## Table of band gaps for crystals that contain tellurium

Using Quantum ESPRESSO and PBE+D3(BJ), we calculated the band gaps for 10 crystals that contain tellurium, and the table shows the results. For the geometry, an earlier relaxation with PBE was used. One property here is not a result of the calculations at all: the mean atomic mass follows from the formula alone.

| crystal | mean atomic mass (u) | band gap (eV) |
|---|---|---|
| AgPTe3 (C2/m) | 104.3 | 0.0 |
| CuBiTe2 (R3m) | 131.9 | 0.0 |
| Hg3TeSeS (P3m1) | 140.1 | 0.0 |
| Zn2Cd2TeSe3 (Pmm2) | 90.0 | 0.4 |
| CdTe (wurtzite) | 120.0 | 0.6 |
| Zn2CdTe3 (P3m1) | 104.3 | 0.7 |
| ZnCdTe2 (Pmc2_1) | 108.2 | 0.8 |
| AlCuTe2 (I-42d) | 86.4 | 1.0 |
| Mg3Zn4CdTe8 (Pm) | 91.7 | 1.2 |
| Mg3CdTe4 (P-43m) | 87.0 | 1.8 |

AlCuTe2 and Mg3CdTe4 have nearly the same mean atomic mass, 86.4 u and 87.0 u, but clearly different band gaps: 1.0 eV against 1.8 eV. Here mean atomic mass and band gap pull in opposite directions. Where the mean atomic mass is higher, the band gap is usually smaller.

Compare ZnCdTe2 with Zn2Cd2TeSe3. ZnCdTe2 has a higher mean atomic mass, 108.2 u against 90.0 u, and still its band gap, at 0.8 eV, is larger than that of Zn2Cd2TeSe3, at 0.4 eV. On average, the band gap is 0.9 eV for the 6 crystals that contain cadmium and 0.2 eV for the others. Keep in mind that some of these crystals exist only on paper, and calculations like these cannot show whether all of them can be made.